Below are calculated values of the maximum atomic spin moment, density of states near the Fermi level and degree of spin polarisation near the Fermi level for 9 crystals of space group P4/mmm, obtained with WC in FLEUR. The crystal structures had been relaxed beforehand with PBEsol.

| crystal | max. spin moment of an atom (μB) | DOS within 0.2 eV of the Fermi level (states/eV per atom) | degree of spin polarisation (%) |
|---|---|---|---|
| MnCoNi6 | 3.2 | 1.2 | 59.13 |
| Fe5Ni3Pt2 | 2.7 | 0.7 | 45.37 |
| NbZn2Fe | 2.4 | 0.5 | 15.24 |
| CoPd | 1.9 | 1.2 | 75.06 |
| CoPt | 1.9 | 1.1 | 60.31 |
| CoNi3 | 1.8 | 1.5 | 77.47 |
| CoNi | 1.7 | 1.1 | 71.80 |
| CoNi2PtMo4 | 0.8 | 0.8 | 5.72 |
| Co2SiGe | 0.4 | 0.6 | 5.07 |

On the whole, crystals with a higher degree of spin polarisation near the Fermi level also tend to have a higher density of states near the Fermi level, although the trend is not without exceptions. CoNi and MnCoNi6 go against this tendency: with a degree of spin polarisation near the Fermi level of 71.80 %, CoNi exceeds MnCoNi6 (59.13 %) in this respect, yet its density of states near the Fermi level, 1.1 states/eV per atom, is lower than that of MnCoNi6, 1.2 states/eV per atom. Replacing one element by its heavier group neighbours does not shift the degree of spin polarisation near the Fermi level the same way at each step: CoNi 71.80 %, CoPd 75.06 %, CoPt 60.31 %.